Listed here are the substitution energy and change in volume per atom of 9 point defects in crystals that contain lithium. Each value was computed with MACE-MPA-0 in MACE.

| crystal | crystal structure | defect | substitution energy (eV) | change in volume (%) |
|---|---|---|---|---|
| LiBr | I4/mmm | Se-doped, +2% biaxial strain in the (001) plane, cell of 32 atoms | 2.346 | 1.03 |
| Li2GaAu | F-43m | Ge-doped, cell of 32 atoms | 0.101 | −0.06 |
| CaLi2SiO4 | I-42m | Ge-doped, cell of 32 atoms | 3.506 | 1.81 |
| Li3P | P6_3/mmc | Sn-doped, +2% biaxial strain in the (0001) plane, cell of 72 atoms | 1.972 | 0.65 |
| LiPt2 | cubic Laves | Cd-doped, cell of 24 atoms | 0.691 | 0.83 |
| Li2Al3AgO6 | C2/m | Si-doped, cell of 36 atoms | 2.054 | 4.52 |
| Li2ZnSnSe4 | I-4 | Bi-doped, cell of 32 atoms | 1.431 | 3.00 |
| LiNbO3 | R3c | Au-doped, cell of 40 atoms | 4.945 | 1.98 |
| LiAl4Cu3O8 | C2 | Pb-doped, cell of 32 atoms | 5.181 | 4.77 |

The change in volume per atom ranges from −0.06 % for Ge-doped Li2GaAu to 4.77 % for Pb-doped LiAl4Cu3O8. The substitution energy and the change in volume per atom tend to go together. A higher substitution energy usually comes with a larger change in volume per atom. Not every pair fits. For Se-doped LiBr the substitution energy is 2.346 eV, for Bi-doped Li2ZnSnSe4 it is 1.431 eV, so Se-doped LiBr has the higher substitution energy. Its change in volume per atom, 1.03 %, is still smaller than that of Bi-doped Li2ZnSnSe4, 3.00 %. Of these crystals, 4 contain oxygen. Their mean change in volume per atom is 3.27 %, against 1.09 % for the others. All defects here are neutral. The energies refer to exchange of atoms with the pure elements.